The table lists the formation energy and elastic constant C44 of 8 crystals of space group P4/mmm, calculated with r2SCAN in VASP 6.6.1.

```
crystal   formation energy (eV/atom)  C44 (GPa)
InAgO                          -0.34          6
Sn2TeS                         -0.24         16
Zr3Pd5                         -0.78         47
Hf3Pd5                         -0.82         56
Ti3Pd5                         -0.64         62
KLaSn2O6                       -2.41         85
YScN2                          -2.04        148
HfTaC2                         -0.97        204
```

The elastic constant C44 and the formation energy tend to move in opposite directions: where the elastic constant C44 is higher, the formation energy is usually lower. HfTaC2 goes against this tendency. Its elastic constant C44 is higher than that of KLaSn2O6 (204 GPa against 85 GPa), yet its formation energy is higher (-0.97 eV/atom against -2.41 eV/atom). Across the table the elastic constant C44 ranges from 6 GPa for InAgO to 204 GPa for HfTaC2.